Calculated surface energy and minimum direct gap of films that contain tin

Here are 12 films that contain tin with their surface energy and minimum direct gap, all calculated with r2SCAN in the unnamed plane-wave code.

| crystal | crystal structure | film | surface energy (J/m²) | minimum direct gap (eV) |
|---|---|---|---|---|
| CaSnO3(11-20) | R-3 | 11.0 Å | 1.307 | 2.9 |
| ZnSnAsP(010) | Cc | 4.1 Å | 0.607 | 1.6 |
| SnSiO4(110) | C222_1 | 5.1 Å | 0.460 | 3.6 |
| Cd2SiSnP4(100) | I-4 | 11.5 Å | 0.897 | 1.1 |
| CdSn2O3(100) | C2/m | 4.6 Å | 0.769 | 1.1 |
| Li2SnF6(10-10) | P-31m | 17.5 Å | 0.372 | 6.4 |
| WSnO4(110) | I4_1md | 4.8 Å | −0.220 | 3.8 |
| Ba2SnPbO6(100) | I4/m | 5.9 Å | 0.925 | 1.6 |
| SnPbTeS(11-20) | R3m | 6.6 Å | 0.374 | 0.8 |
| Mg2SnS3(010) | Immm | 8.2 Å | 0.287 | 1.4 |
| MgSn2Pb2Se5(100) | Imm2 | 8.3 Å | 0.277 | 1.3 |
| CdSnO3(11-20) | R-3 | 11.0 Å | 1.350 | 1.6 |

Of all the crystals here, CdSnO3(11-20) comes out with the highest surface energy (1.350 J/m²), while WSnO4(110) has the lowest (−0.220 J/m²). I see no clear relation between the minimum direct gap and the surface energy in this table. Of the crystals in the table, 3 contain cadmium. Their mean surface energy is 1.005 J/m², against 0.488 J/m² for the others.